Volume per atom, formation energy, density and Fermi velocity of crystals of three elements

For 6 crystals of three elements, the table gives the volume per atom, formation energy, density and Fermi velocity that r2SCAN+D3(BJ)+SOC calculations in the unnamed code yield.

\begin{tabular}{lrrrrr}
\hline
crystal & structure & volume per atom (Å³) & formation energy (eV/atom) & density (g/cm³) & mean Fermi velocity (×10⁵ m/s) \\
\hline
LuZrN2 & R-3m & 12.4 & -2.1129 & 9.857 & 8.435 \\
YZrN2 & R-3m & 13.0 & -2.0640 & 6.640 & 8.467 \\
LaZrN2 & R-3m & 14.5 & -1.8373 & 7.412 & 7.442 \\
TiMoN2 & P-6m2 & 9.6 & -1.1504 & 7.435 & 2.471 \\
ZrMoN2 & P-6m2 & 10.8 & -1.0620 & 8.246 & 2.563 \\
HfMoN2 & P-6m2 & 10.7 & -1.0073 & 11.778 & 2.656 \\
\hline
\end{tabular}

The Fermi velocity ranges from 2.471 ×10⁵ m/s for TiMoN2 to 8.467 ×10⁵ m/s for YZrN2. As a rule, the Fermi velocity is higher where the volume per atom is larger. The tendency does not hold for LaZrN2 and LuZrN2. Although LaZrN2 has a larger volume per atom (14.5 Å³ against 12.4 Å³), its Fermi velocity is lower than that of LuZrN2 (7.442 ×10⁵ m/s against 8.435 ×10⁵ m/s). The 3 crystals that contain molybdenum have a mean Fermi velocity of 2.563 ×10⁵ m/s, the others a mean of 8.115 ×10⁵ m/s. In the series TiMoN2 2.471 ×10⁵ m/s, ZrMoN2 2.563 ×10⁵ m/s, HfMoN2 2.656 ×10⁵ m/s, only one element changes, moving down its group, and the Fermi velocity increases at every step.